## Calculated change in volume per atom and distance to the site's neighbours of point defects in crystals that contain mercury

Calculated change in volume per atom and distance to the site's neighbours are tabulated for 10 point defects in crystals that contain mercury. Calculations were done with PBEsol in VASP 6.6.1.

| crystal | crystal structure | defect | change in volume (%) | mean distance to neighbours (Å) |
|---|---|---|---|---|
| HgS | P6_3mc | Bi-doped, +0.75% biaxial strain in the (0001) plane, cell of 32 atoms | 2.1 | 2.7823 |
| HgCdSe2 | P-4m2 | 6.25% Bi | 1.5 | 2.8019 |
| In2Hg5Te8 | I-4m2 | Tl-doped, cell of 30 atoms | 1.5 | 2.9559 |
| MgCdHgTe3 | P3m1 | Ga-doped, cell of 24 atoms | 0.2 | 2.7572 |
| Ga2HgSe4 | I-4 | Cd-doped, cell of 35 atoms | 0.0 | 2.6351 |
| CaHgSO | P6_3mc | Sc-doped, +1.6% biaxial strain in the (0001) plane, cell of 32 atoms | -0.3 | 2.0378 |
| Hg4Te3S | I-42m | P-doped, cell of 32 atoms | -0.6 | 2.4634 |
| Hg2SeS | P3m1 | Ga-doped, cell of 36 atoms | -0.7 | 2.3383 |
| ZnHgTeS | Pmm2 | As-doped, cell of 32 atoms | -1.7 | 2.4785 |
| HgGeSb2 | R3m | 12.5% Si | -5.2 | 2.5040 |

At 2.9559 Å, the distance to the site's neighbours of Tl-doped In2Hg5Te8 is the largest in the table. The smallest is that of Sc-doped CaHgSO, at 2.0378 Å. Where the distance to the site's neighbours is larger, the change in volume per atom is usually larger as well.

The trend is not followed by HgGeSb2 with 12.5% Si and Sc-doped CaHgSO. The distance to the site's neighbours of HgGeSb2 with 12.5% Si is larger (2.5040 Å, against 2.0378 Å for Sc-doped CaHgSO), while the change in volume per atom of HgGeSb2 with 12.5% Si, at -5.2 %, is smaller than the -0.3 % of Sc-doped CaHgSO. For As-doped ZnHgTeS and HgGeSb2 with 12.5% Si, the distance to the site's neighbours is nearly identical (2.4785 Å, 2.5040 Å), while the change in volume per atom is clearly different (-1.7 %, -5.2 %). The 5 crystals that contain sulfur have a mean distance to the site's neighbours of 2.4201 Å, the others a mean of 2.7308 Å.